Table of maximum atomic spin moment and maximum gap near the Fermi level for point defects in crystals that contain oxygen

Below are the maximum atomic spin moment and maximum gap near the Fermi level of 6 point defects in crystals that contain oxygen. All values come from LDA calculations run in VASP. The geometries come from an earlier relaxation with PBEsol.

```
crystal    crystal structure                      defect  max. spin moment of an atom (μB)  max. gap near the Fermi level (eV)
WO3                   P4/ncc  Cd-doped, cell of 32 atoms                             0.007                               1.564
TaBO4               I4_1/amd  Cd-doped, cell of 36 atoms                             0.144                               2.946
HfSiO4              I4_1/amd  Au-doped, cell of 48 atoms                             0.320                               3.656
Na4TiP2O9               Cmme  Cd-doped, cell of 32 atoms                             0.408                               3.399
Li3AsO4               Pmn2_1   N-doped, cell of 32 atoms                             0.535                               2.975
Y2O3                    Ia-3  Au-doped, cell of 40 atoms                             0.816                               1.940
```

For this set of crystals, knowing the maximum gap near the Fermi level tells us little about the maximum atomic spin moment. A good pair to compare is Cd-doped TaBO4 and N-doped Li3AsO4. Their maximum gaps near the Fermi level are close, at 2.946 eV and 2.975 eV, while their maximum atomic spin moments are well apart, at 0.144 μB and 0.535 μB. Looking at the maximum gap near the Fermi level, Au-doped HfSiO4 comes out on top with 3.656 eV, and Cd-doped WO3 comes last with 1.564 eV.